**Computed change in volume per atom, density of states near the Fermi level and distance to the site's neighbours of selected point defects in crystals that contain scandium**

Listed here are the change in volume per atom, density of states near the Fermi level and distance to the site's neighbours of 15 point defects in crystals that contain scandium, as obtained from r2SCAN calculations run in VASP 6.6.1.

| crystal | crystal structure | defect | change in volume (%) | DOS within 0.4 eV of the Fermi level (states/eV per atom) | mean distance to neighbours (Å) |
|---|---|---|---|---|---|
| Sc4Ir7Si6 | Im-3m | Sb-doped, cell of 34 atoms | 1.764 | 0.4 | 2.65 |
| ScN | I4/mmm | 25% Sr, +1.6% biaxial strain in the (001) plane | 7.216 | 0.3 | 2.37 |
| Sc2SnS4 | P4/mmm | 25% N | -8.026 | 0.1 | 2.60 |
| ScAl2 | cubic Laves | Y-doped, cell of 24 atoms | 1.576 | 0.5 | 3.21 |
| ScSn3 | P6_3/mmc | 25% Lu | 0.740 | 0.5 | 3.29 |
| ScInCu2 | Heusler | Cd-doped, cell of 32 atoms | -0.097 | 0.4 | 2.75 |
| ScAl3 | Cu3Au type | 12.5% Ti | -1.301 | 0.3 | 2.84 |
| Sc4Ge3 | I-43d | 16.7% Sn | 3.153 | 0.5 | 2.96 |
| ScS | rock salt | P-doped, cell of 32 atoms | 0.426 | 0.5 | 2.57 |
| ScB2 | P6/mmm | Mg-doped, cell of 24 atoms | -0.615 | 0.3 | 2.54 |
| ScTe | P6_3/mmc | 6.25% Zr | -0.142 | 0.7 | 2.96 |
| ScH2 | fluorite | 3.12% O | 1.038 | 0.2 | 2.06 |
| Sc3Al | P6_3/mmc | 8.33% Y | 2.146 | 1.2 | 3.19 |
| Sc6FeSb2 | P-62m | Pb-doped, cell of 27 atoms | 0.509 | 0.9 | 3.06 |
| ScNbSi | Fmmm | 8.33% Al | 0.688 | 0.6 | 2.74 |

Of the crystals in the table, ScSn3 with 25% Lu has the largest distance to the site's neighbours (3.29 Å) and ScH2 with 3.12% O the smallest (2.06 Å). There is a tendency for the distance to the site's neighbours to be larger when the density of states near the Fermi level is higher. One exception is P-doped ScS. Its density of states near the Fermi level is higher than that of ScAl3 with 12.5% Ti (0.5 states/eV per atom against 0.3 states/eV per atom), and still its distance to the site's neighbours, at 2.57 Å, is smaller than that of ScAl3 with 12.5% Ti, at 2.84 Å. Likewise, ScTe with 6.25% Zr does not follow the tendency when set beside Y-doped ScAl2. Although ScTe with 6.25% Zr has a higher density of states near the Fermi level than Y-doped ScAl2 (0.7 states/eV per atom and 0.5 states/eV per atom), its distance to the site's neighbours is smaller, at 2.96 Å against 3.21 Å for Y-doped ScAl2. The mean distance to the site's neighbours is 3.08 Å for the 3 crystals that contain aluminium and 2.71 Å for all others.